## The electron mean free path at 300 K and phonon-limited resistivity at 300 K of crystals that contain aluminium

Listed are 8 crystals that contain aluminium with their electron mean free path at 300 K and phonon-limited resistivity at 300 K, each calculated with PBEsol in the unnamed plane-wave code.

| crystal | electron mean free path at 300 K (nm) | resistivity from phonons at 300 K (μΩ cm) |
|---|---|---|
| Al5Ag (P4/mmm) | 14.6 | 4.83 |
| AlPt (R-3m) | 22.6 | 5.09 |
| Ti2AlC (R3m) | 14.1 | 13.54 |
| TiNbAlC (P-3m1) | 12.6 | 19.86 |
| BaAl3Cu (I4mm) | 6.6 | 22.69 |
| Ti5Al4Cu (P4/mmm) | 5.4 | 23.70 |
| Ti4Al3 (P6/mmm) | 7.2 | 24.57 |
| V3Al2MoN2 (P3m1) | 3.2 | 44.42 |

A longer electron mean free path at 300 K mostly goes with a lower phonon-limited resistivity at 300 K. A counterexample is AlPt, whose electron mean free path at 300 K of 22.6 nm is longer than the 14.6 nm of Al5Ag, while its phonon-limited resistivity at 300 K, 5.09 μΩ cm, is higher than the 4.83 μΩ cm found for Al5Ag. At the extremes of phonon-limited resistivity at 300 K stand V3Al2MoN2 with 44.42 μΩ cm and Al5Ag with 4.83 μΩ cm.